Calculation setup: WC, code SIESTA 5.4.2. The table gives distance to the site's neighbours and density of states near the Fermi level for 8 point defects in crystals that contain arsenic.

```
crystal	crystal structure	defect	mean distance to neighbours (Å)	DOS within 0.4 eV of the Fermi level (states/eV per atom)
Li2AlAuAs2	R3m	12.5% Cd	3.014	0.2
Fe2AsCl	–	11.1% Te, sheet	2.568	0.5
SrPd2As2	P4/mmm	25% In	2.766	0.4
CaFe2As2	I4/mmm	25% Ru	2.390	0.6
Ba2Pd4BiAs3	I4mm	12.5% Cu	2.584	0.4
GaIn3AsN3	Pm	16.7% Cd	2.218	0.1
Rh2As	antifluorite	25% Sb	2.585	0.4
BaPd2As2	P4/mmm	25% Sb	2.757	0.5
```

Sorted by distance to the site's neighbours, the density of states near the Fermi level values are scattered without a clear pattern. Distance to the site's neighbours ranges from 2.218 Å for GaIn3AsN3 with 16.7% Cd to 3.014 Å for Li2AlAuAs2 with 12.5% Cd.